Crystals of space group Imma: maximum atomic spin moment and volume per atom

For 17 crystals of space group Imma I have computed the maximum atomic spin moment and volume per atom with PBE+U, using VASP. The results are collected in the table below.

| crystal | max. spin moment of an atom (μB) | volume per atom (Å³) |
|---|---|---|
| KGaNiF6 | 1.84 | 15.2 |
| CsScMnF6 | 4.67 | 18.5 |
| LiVAlO4 | 0.98 | 10.0 |
| AlTl2NiF7 | 1.85 | 15.1 |
| CsCoCuF6 | 3.15 | 15.7 |
| LiNiCuF4 | 1.84 | 11.7 |
| TiCrAg2O4 | 3.75 | 12.7 |
| CsMnPdF5 | 4.64 | 18.1 |
| RbTlFeF6 | 4.40 | 17.9 |
| Na2MnCuF7 | 3.86 | 13.3 |
| RbGaCoF6 | 2.79 | 15.7 |
| K2MnZnF7 | 3.83 | 15.2 |
| Tl2Fe2F7 | 4.41 | 16.4 |
| Tl2FePdF7 | 4.37 | 17.0 |
| VTlFeF6 | 3.78 | 16.6 |
| RbVNiF6 | 1.89 | 15.9 |
| Y2VSbO7 | 1.88 | 12.5 |

By and large, maximum atomic spin moment and volume per atom move in the same direction in this table. Consider Na2MnCuF7 and RbVNiF6. The maximum atomic spin moment is 3.86 μB for Na2MnCuF7 and 1.89 μB for RbVNiF6, so Na2MnCuF7 has the larger maximum atomic spin moment. Its volume per atom, however, is smaller: 13.3 Å³, as against 15.9 Å³.